Calculated density, net spin moment per atom and volume per atom of crystals that contain nickel

For 11 crystals that contain nickel, the density, net spin moment per atom and volume per atom were calculated with revPBE, using SIESTA 5.4.2, and the results are collected in the table.

| crystal | structure | density (g/cm³) | net moment per atom (μB) | volume per atom (Å³) |
|---|---|---|---|---|
| FeNiO2 | C2/m | 6.17 | 0.000 | 9.86 |
| FeNiO3 | R32 | 5.51 | 0.002 | 9.81 |
| InNi6Sn | P4/mmm | 9.00 | 0.105 | 13.50 |
| CoNiSi | P6_3/mmc | 7.35 | 0.117 | 10.98 |
| NiWO4 | P2/c | 7.61 | 0.333 | 11.15 |
| Ni4N | Pm-3m | 7.78 | 0.361 | 10.63 |
| Ni4HCl | P2/m | 5.84 | 0.389 | 12.85 |
| FeNiF4 | Cmmm | 4.21 | 0.396 | 12.52 |
| CoNiPCl | P3m1 | 4.64 | 0.495 | 16.46 |
| CoNiPBr | P3m1 | 5.07 | 0.505 | 18.70 |
| MnNi3 | Cu3Au type | 8.24 | 1.267 | 11.63 |

As a rule, where the volume per atom is larger, the net spin moment per atom is larger too. Compare InNi6Sn with Ni4N: although InNi6Sn has the larger volume per atom, 13.50 Å³ as opposed to 10.63 Å³, its net spin moment per atom (0.105 μB) is smaller than that of Ni4N (0.361 μB). Likewise, the volume per atom of Ni4HCl is larger than that of MnNi3, with 12.85 Å³ against 11.63 Å³, while the net spin moment per atom of Ni4HCl is smaller, at 0.389 μB against 1.267 μB. Of all crystals in the table, MnNi3 has the largest net spin moment per atom, at 1.267 μB, and FeNiO2 the smallest, at 0.000 μB. For the 3 crystals that contain oxygen, the net spin moment per atom averages 0.112 μB. The others average 0.454 μB.